### Table of density, volume per atom and maximum zone-centre phonon frequency without LO shift for elemental crystals

For 8 elemental crystals, the density, volume per atom and maximum zone-centre phonon frequency without LO shift were computed with TPSS using VASP 6.6.1, and the results are given in the table.

| crystal | density (g/cm³) | volume per atom (Å³) | max. phonon at Γ, no LO shift (cm⁻¹) |
|---|---|---|---|
| C (diamond) | 3.50 | 5.7 | 1293.16 |
| Ir (hcp) | 22.17 | 14.4 | 200.87 |
| Si (diamond) | 2.30 | 20.2 | 508.37 |
| Ge (P6_3/mmc) | 5.08 | 23.8 | 281.78 |
| Ge (diamond) | 5.08 | 23.8 | 281.13 |
| Se (P3_121) | 4.70 | 27.9 | 220.57 |
| Te (P3_121) | 6.11 | 34.7 | 132.84 |
| Sn (diamond) | 5.45 | 36.2 | 180.15 |

Across the table, the maximum zone-centre phonon frequency without LO shift is usually lower where the density is higher. Compared with Se, Ge (P6_3/mmc) has a higher density (5.08 g/cm³ versus 4.70 g/cm³) but a higher maximum zone-centre phonon frequency without LO shift (281.78 cm⁻¹ versus 220.57 cm⁻¹), contrary to the general pattern. At 22.17 g/cm³, Ir has the highest density in the table, and Si, at 2.30 g/cm³, has the lowest.